### Minimum direct gap, volume per atom and formation energy of crystals of space group P3m1 that contain nitrogen

This table covers 7 crystals of space group P3m1 that contain nitrogen. Its columns give the minimum direct gap, volume per atom and formation energy. The numbers come from PBEsol calculations run in VASP 6.6.1.

| crystal | minimum direct gap (eV) | volume per atom (Å³) | formation energy (eV/atom) |
|---|---|---|---|
| ScInB4N6 | 0.2 | 8.480 | -0.509 |
| YScGaN3 | 1.7 | 11.600 | -1.305 |
| Sc3Al2GaN6 | 2.6 | 12.439 | -1.419 |
| Al3Ga2In3N8 | 0.5 | 12.514 | -0.640 |
| YScInN3 | 2.0 | 12.664 | -1.243 |
| YScAlN3 | 1.4 | 11.247 | -1.634 |
| Ga5In3N8 | 0.2 | 12.870 | -0.330 |

Now compare the minimum direct gap with the formation energy. Crystals with a larger minimum direct gap mostly have a lower formation energy. This is a tendency, not a strict rule. Be careful with this trend. For YScInN3, the minimum direct gap is 2.0 eV and the formation energy is -1.243 eV/atom. For YScAlN3, the minimum direct gap is 1.4 eV and the formation energy is -1.634 eV/atom. Here the larger minimum direct gap comes with a formation energy that is higher. Not every crystal here has been made. Some exist only on paper, and calculations of this kind cannot tell us which ones can be.